Using PET-MAD-S 1.6 in UPET, I worked out the maximum zone-centre phonon frequency without LO shift and lattice parameter a for 7 crystals of space group Fd-3m, and these calculated values make up the table below.

<table>
<tr><th>crystal</th><th>max. phonon at Γ, no LO shift (cm⁻¹)</th><th>a (Å)</th></tr>
<tr><td>Ge3N4</td><td>846.35</td><td>8.207</td></tr>
<tr><td>Zn3O4</td><td>609.70</td><td>8.389</td></tr>
<tr><td>CsW2N6</td><td>804.18</td><td>10.842</td></tr>
<tr><td>CsW2C6</td><td>936.93</td><td>11.422</td></tr>
<tr><td>Al3Te4</td><td>309.71</td><td>11.655</td></tr>
<tr><td>Ga3Te4</td><td>177.11</td><td>11.755</td></tr>
<tr><td>In3Te4</td><td>148.87</td><td>12.438</td></tr>
</table>

The data suggest that the lattice parameter a tends to decrease as the maximum zone-centre phonon frequency without LO shift increases, even if not every crystal follows this. CsW2C6 goes against this. Its maximum zone-centre phonon frequency without LO shift is higher than that of Zn3O4 (936.93 cm⁻¹ against 609.70 cm⁻¹), yet its lattice parameter a is larger (11.422 Å against 8.389 Å).